# Table of Fermi velocities for crystals of space group R3m

This table holds the Fermi velocities that I calculated for 7 crystals of space group R3m. The calculations were done with PBEsol in FLEUR. For the structures, I used those obtained earlier by relaxation with r2SCAN. I did not calculate the mean atomic mass. It is taken from the formula of each crystal. Some of these crystals exist only on paper, and calculations like these do not show whether they can all be made.

\begin{tabular}{lrr}
\hline
crystal & mean Fermi velocity (×10⁵ m/s) & mean atomic mass (u) \\
\hline
TiMoCN & 5.23 & 42 \\
TiMoC & 2.58 & 52 \\
ZrMoCN & 4.90 & 53 \\
HfMoCN & 5.21 & 75 \\
BaNiCu2 & 4.65 & 81 \\
SrZrPI & 1.61 & 84 \\
ZrPbPI & 2.28 & 114 \\
\hline
\end{tabular}

The highest Fermi velocity in the table belongs to TiMoCN (5.23 ×10⁵ m/s), the lowest to SrZrPI (1.61 ×10⁵ m/s). As a rule, the mean atomic mass is lower where the Fermi velocity is higher, though not in every case. This does not hold for HfMoCN and TiMoC. Although HfMoCN has the higher Fermi velocity (5.21 ×10⁵ m/s against 2.58 ×10⁵ m/s), its mean atomic mass of 75 u is higher than that of TiMoC, 52 u. Although the Fermi velocity of TiMoCN (5.23 ×10⁵ m/s) is close to that of HfMoCN (5.21 ×10⁵ m/s), their mean atomic masses differ clearly, at 42 u and 75 u.